# Crystals that contain tantalum: densities of states near the Fermi level

The following table gives calculated densities of states near the Fermi level for 9 crystals that contain tantalum. The calculations used LDA and were carried out with VASP 6.6.1. The geometries used here were obtained from an earlier relaxation with PBE+D3(BJ). The mean atomic mass is not a calculated result. It follows directly from the chemical formula.

```
crystal            mean atomic mass (u)  DOS within 0.2 eV of the Fermi level (states/eV per atom)
TaPC2 (P3m1)                         59                                                      0.262
TaReSe2S2 (P3m1)                     98                                                      0.767
TaWSe3S (P3m1)                      106                                                      0.448
TaSnS4 (P2/m)                        71                                                      0.408
TaSe2 (P6_3/mmc)                    113                                                      0.837
TaBiC2 (P3m1)                       103                                                      0.369
TaTeS (P-6m2)                       114                                                      1.109
HfTaVSe6 (P3m1)                      98                                                      0.518
TaMo2Se3S3 (P3m1)                    78                                                      0.270
```

In general, a higher mean atomic mass is accompanied by a higher density of states near the Fermi level, with some exceptions. TaWSe3S and TaReSe2S2 run against the tendency: with a mean atomic mass of 106 u against 98 u, TaWSe3S has the higher mean atomic mass, whereas its density of states near the Fermi level, 0.448 states/eV per atom against 0.767 states/eV per atom, is lower.

Whether all of these crystals can be made is beyond what such calculations show, and some of them exist only on paper.